### Calculated values of longitudinal speed of sound, density and minimum optical phonon frequency for crystals of space group C2

Calculations with MACE-MPA-0 in MACE 0.3.16 were made for 13 crystals of space group C2, and the longitudinal speed of sound, density and minimum optical phonon frequency obtained from them are listed below.

| crystal | longitudinal speed of sound (km/s) | density (g/cm³) | min. optical phonon at Γ (cm⁻¹) |
|---|---|---|---|
| CoPd5C2 | 4.3 | 9.9 | 55.3 |
| CoNi3Pd2 | 5.3 | 9.8 | 65.1 |
| Lu2TaNbO8 | 5.4 | 8.6 | 99.9 |
| Hf3Si3N8 | 5.7 | 7.4 | 79.7 |
| ZnAu2SiSe2S2 | 3.1 | 6.4 | 13.2 |
| Y2TaNbO8 | 6.0 | 6.3 | 110.4 |
| Al8Cu3Ir | 5.8 | 5.5 | 86.4 |
| Ti5NbC2N2 | 8.2 | 5.4 | 174.8 |
| GaInTeSe | 2.2 | 5.2 | 24.6 |
| ZnAg2SiSe2S2 | 3.9 | 4.8 | 43.0 |
| ZnCu2SiSe2S2 | 4.8 | 4.6 | 69.7 |
| Li3Cu5O4 | 4.8 | 4.3 | 67.2 |
| Si2TeO3 | 4.5 | 3.4 | 57.0 |

Of all the crystals listed, Ti5NbC2N2 had the highest longitudinal speed of sound and GaInTeSe the lowest. The minimum optical phonon frequency and the longitudinal speed of sound went largely together: a higher minimum optical phonon frequency usually came with a higher longitudinal speed of sound. One exception was ZnCu2SiSe2S2: its minimum optical phonon frequency was higher than that of CoNi3Pd2 (69.7 cm⁻¹ against 65.1 cm⁻¹), yet its longitudinal speed of sound, 4.8 km/s, was lower than the 5.3 km/s of CoNi3Pd2. The longitudinal speed of sound decreased step by step along the series ZnCu2SiSe2S2 4.8 km/s, ZnAg2SiSe2S2 3.9 km/s, ZnAu2SiSe2S2 3.1 km/s, in which one element moved down its group and nothing else changed.